Calculations with r2SCAN in the unnamed plane-wave code give the formation energy, density and mean nearest-neighbour distance shown here. The set holds 9 crystals of space group P4/mmm that contain mercury.

<table>
<tr><th>crystal</th><th>formation energy (eV/atom)</th><th>density (g/cm³)</th><th>mean nearest-neighbour distance (Å)</th></tr>
<tr><td>NiCu2Hg</td><td>0.13</td><td>12.03</td><td>2.6407</td></tr>
<tr><td>Hg3BN3</td><td>0.71</td><td>10.75</td><td>1.9560</td></tr>
<tr><td>CuHgPb2O4</td><td>-0.82</td><td>9.35</td><td>2.1079</td></tr>
<tr><td>HgPbSeS</td><td>-0.33</td><td>8.52</td><td>2.8595</td></tr>
<tr><td>Hg3SnTe2S2</td><td>-0.11</td><td>8.38</td><td>2.8753</td></tr>
<tr><td>NaHg2SI</td><td>-0.53</td><td>6.32</td><td>2.8707</td></tr>
<tr><td>MgHgS2</td><td>-0.83</td><td>6.11</td><td>2.6917</td></tr>
<tr><td>NaSrInHg</td><td>-0.36</td><td>6.08</td><td>3.3330</td></tr>
<tr><td>Cs2HgPBr6</td><td>-1.15</td><td>4.86</td><td>2.9012</td></tr>
</table>

Mean nearest-neighbour distance spans from 1.9560 Å for Hg3BN3 to 3.3330 Å for NaSrInHg. So NaSrInHg has the largest mean nearest-neighbour distance and Hg3BN3 the smallest mean nearest-neighbour distance. Crystals with a higher density mostly have a smaller mean nearest-neighbour distance. The trend is not strict.

Hg3SnTe2S2 goes against this. Its density is higher than that of MgHgS2, 8.38 g/cm³ against 6.11 g/cm³. Yet its mean nearest-neighbour distance is larger: 2.8753 Å against 2.6917 Å. MgHgS2 and NaSrInHg have nearly the same density, 6.11 g/cm³ and 6.08 g/cm³. Their mean nearest-neighbour distance differs clearly: 2.6917 Å against 3.3330 Å.